### Calculated density of states near the Fermi level and substitution energy of point defects in crystals that contain fluorine

For 7 point defects in crystals that contain fluorine, the density of states near the Fermi level and substitution energy given below were calculated at the PBEsol level using VASP 6.6.1.

| crystal | crystal structure | defect | DOS within 0.4 eV of the Fermi level (states/eV per atom) | substitution energy (eV) |
|---|---|---|---|---|
| TaTeF2 | P4/mmm | Sb-doped, cell of 32 atoms | 0.521 | 0.598 |
| Cu2NF | P-4m2 | C-doped, cell of 32 atoms | 0.339 | 1.398 |
| NbSF2 | P4/mmm | Ta-doped, cell of 32 atoms | 0.452 | 0.090 |
| InH2F | P4/mmm | O-doped, cell of 32 atoms | 0.117 | 2.822 |
| KNb4O5F | P4/mmm | N-doped, cell of 33 atoms | 0.289 | 2.332 |
| Ta2F | Fmmm | S-doped, cell of 36 atoms | 0.659 | 1.801 |
| Ti2Pb2P3F3 | Pmmm | C-doped, cell of 30 atoms | 0.408 | 2.153 |

Among the crystals listed, S-doped Ta2F has the highest density of states near the Fermi level (0.659 states/eV per atom) and O-doped InH2F the lowest (0.117 states/eV per atom). Substitution energy and density of states near the Fermi level broadly run against each other in this set, with a higher substitution energy usually matched by a lower density of states near the Fermi level. S-doped Ta2F and Ta-doped NbSF2 run against this tendency. The substitution energy of S-doped Ta2F is higher (1.801 eV against 0.090 eV), yet its density of states near the Fermi level is higher (0.659 states/eV per atom against 0.452 states/eV per atom). The defect energies refer to neutral defects and to atoms exchanged with the pure elements.